# Results for crystals of space group P3m1: minimum optical phonon frequency and basal-plane lattice thermal conductivity at 300 K

Using the unnamed code with r2SCAN, we computed minimum optical phonon frequency and basal-plane lattice thermal conductivity at 300 K for 9 crystals of space group P3m1. The values follow.

| crystal | min. optical phonon at Γ (cm⁻¹) | basal-plane lattice thermal conductivity at 300 K (W/(m K)) |
|---|---|---|
| MgZn3SeS3 | 53 | 15.0 |
| Cd6Te3Se2S | 19 | 3.6 |
| Cd2Hg2Te3Se | 19 | 0.9 |
| MgZn3Te2Se2 | 35 | 8.4 |
| Zn3CdTe2Se2 | 28 | 5.1 |
| Zn2Cd2TeS3 | 28 | 3.8 |
| In6SbAs4P | 26 | 15.1 |
| AlIn2P3 | 52 | 36.6 |
| Zn3TeS2 | 47 | 11.2 |

The basal-plane lattice thermal conductivity at 300 K of MgZn3SeS3 (15.0 W/(m K)) is close to that of In6SbAs4P (15.1 W/(m K)), while the minimum optical phonon frequencies differ clearly (53 cm⁻¹ and 26 cm⁻¹). Where the basal-plane lattice thermal conductivity at 300 K is higher, the minimum optical phonon frequency is usually higher too. An exception: In6SbAs4P has the higher basal-plane lattice thermal conductivity at 300 K (15.1 W/(m K) against 8.4 W/(m K) for MgZn3Te2Se2) but a lower minimum optical phonon frequency (26 cm⁻¹ against 35 cm⁻¹).